Films that contain silver: density of states near the Fermi level and work function

The calculations used HSE06 in the unnamed plane-wave code and cover 6 films that contain silver. For each, the table gives the density of states near the Fermi level and work function. All structures were first relaxed with PBEsol, a method other than the one used here.

| crystal | film | DOS within 0.2 eV of the Fermi level (states/eV per atom) | work function (eV) |
|---|---|---|---|
| NaCr2Ag3O4(10-10) | 10 Å, Na at the surface | 0.12 | 3.21 |
| Cu3Ag5Au(110) | 12 Å, Cu at the surface | 0.25 | 4.12 |
| Ag8Au(110) | 12 Å, Ag at the surface | 0.26 | 4.12 |
| TiNbAl2Ag4(110) | 8 Å, Nb at the surface | 0.59 | 4.32 |
| Cd2Ag4Pd21(10-11) | 11 Å, Cd at the surface | 0.78 | 4.65 |
| Ag4Au2Pd21(10-11) | 11 Å, Au at the surface | 0.86 | 5.11 |

Ag4Au2Pd21(10-11) shows the largest work function, 5.11 eV. At the other end, NaCr2Ag3O4(10-10) has the smallest work function, 3.21 eV. The work function mostly increases with the density of states near the Fermi level, so a higher density of states near the Fermi level usually means a larger work function.